The table lists the minimum direct gaps of 9 crystals of space group Fm-3m that contain oxygen, calculated with HSEsol in VASP. Geometries were relaxed with PBE before the runs reported here. Unlike the other columns, the mean atomic mass follows directly from the formula.

| crystal | mean atomic mass (u) | minimum direct gap (eV) |
|---|---|---|
| TaPb2BiO6 | 90.0 | 1.8 |
| Ba2TiPbO6 | 62.6 | 2.6 |
| BaSrTi2O6 | 41.7 | 3.1 |
| Ba2ZrTiO6 | 51.0 | 3.7 |
| Sr2ZrTiO6 | 41.0 | 3.8 |
| Sr2HfTiO6 | 49.8 | 3.9 |
| TiSnPb2O6 | 67.7 | 4.1 |
| Ba2TiSnO6 | 53.7 | 4.3 |
| Ba2LuNbO6 | 63.9 | 4.3 |

Mean minimum direct gap: 2.8 eV for the 3 crystals that contain lead, 3.9 eV for the others. Comparing minimum direct gap with mean atomic mass across the table reveals no clear pattern.

Not all of these crystals are necessarily possible to make, since some exist only on paper, and calculations of this kind cannot decide this.